## Computed effective hole mass and mean nearest-neighbour distance of crystals that contain bismuth

The table lists the effective hole mass and mean nearest-neighbour distance of 7 crystals that contain bismuth, calculated with LDA in Quantum ESPRESSO 7.5. Whether all of these crystals can be prepared is not shown by such calculations, and several exist only in theory.

| crystal | structure | hole mass (mₑ) | mean nearest-neighbour distance (Å) |
|---|---|---|---|
| K2SnBiAsS6 | P3 | 0.8 | 2.5677 |
| Ba3NaBiO6 | R-3c | 2.0 | 2.2768 |
| Ba2TaBiO6 | Fm-3m | 0.4 | 2.2015 |
| TaPb2BiO6 | Fm-3m | 0.3 | 2.1861 |
| NbBiC2 | R3m | 0.6 | 2.1051 |
| Li2NbBiO6 | R3 | 2.0 | 1.9966 |
| Sc2AlBiO6 | R3 | 1.7 | 1.9798 |

The effective hole mass does not follow the mean nearest-neighbour distance in any evident manner here.